## Calculated change in volume per atom and substitution energy of chromium-doped crystals that contain silicon

We begin with a table of 12 chromium-doped crystals that contain silicon and their change in volume per atom and substitution energy. The values come from calculations with PET-OMat-S, carried out in UPET.

| crystal | crystal structure | defect | change in volume (%) | substitution energy (eV) |
|---|---|---|---|---|
| W2MoSi6 | Fmmm | Cr-doped, cell of 27 atoms | -1.212 | 0.139 |
| WSiC2 | R3m | Cr-doped, cell of 28 atoms | -1.100 | -0.176 |
| WSiGe | I4mm | Cr-doped, cell of 27 atoms | -0.982 | 0.180 |
| TiVSi4 | P2_1/m | Cr-doped, cell of 24 atoms | -0.756 | 0.825 |
| Ti3V2Si3 | P6_3/mcm | Cr-doped, cell of 32 atoms | -0.709 | 0.370 |
| Mo5Si3 | P6_3/mcm | Cr-doped, cell of 32 atoms | -0.376 | 0.531 |
| V2CoNiSi2 | P-4m2 | Cr-doped, cell of 24 atoms | -0.152 | 0.946 |
| ScVSi2S2 | P4mm | Cr-doped, cell of 24 atoms | 0.063 | 1.198 |
| Fe6Si | R-3m | Cr-doped, cell of 28 atoms | 0.162 | 0.327 |
| Si | diamond | Cr-doped, cell of 54 atoms | 0.360 | 2.616 |
| Si2SnN4 | Pm | Cr-doped, cell of 28 atoms | 1.690 | 2.780 |
| CoSi2 | fluorite | Cr-doped, cell of 24 atoms | 2.024 | 1.861 |

There is a tendency in the table for the change in volume per atom to be larger where the substitution energy is higher. Cr-doped TiVSi4 and Cr-doped Fe6Si are one example that goes against this tendency. Cr-doped TiVSi4 has the higher substitution energy (0.825 eV against 0.327 eV), but its change in volume per atom is smaller: -0.756 % against 0.162 %.